The table lists the density of states near the Fermi level and density of 15 crystals of space group P2/m that contain tin, as calculated with PBEsol in VASP 6.6.1.

| crystal | DOS within 0.2 eV of the Fermi level (states/eV per atom) | density (g/cm³) |
|---|---|---|
| Au3SnSb | 0.34 | 12.201 |
| CoAu3Sn4 | 0.52 | 11.289 |
| Au3PdSn4 | 0.33 | 11.208 |
| In2Au3Pd2Sn3 | 0.40 | 11.192 |
| NiAu3Sn4 | 0.37 | 11.182 |
| Ni3AuSn4 | 0.50 | 9.759 |
| InAu2PdSn4 | 0.43 | 9.758 |
| Ni2CuAuSn4 | 0.44 | 9.620 |
| InAgAu2Sn4 | 0.43 | 9.487 |
| Ag3PtSn4 | 0.37 | 9.453 |
| Cu3AuSn4 | 0.32 | 9.233 |
| Ag3AuSn4 | 0.36 | 9.194 |
| Ni2CuAgSn4 | 0.41 | 8.606 |
| PtSnSe4 | 0.37 | 7.338 |
| V4GeSn3 | 1.10 | 6.896 |

No systematic connection between the density and the density of states near the Fermi level can be made out from the values listed. The 11 crystals that contain gold have a mean density of 10.375 g/cm³, the others one of 8.073 g/cm³.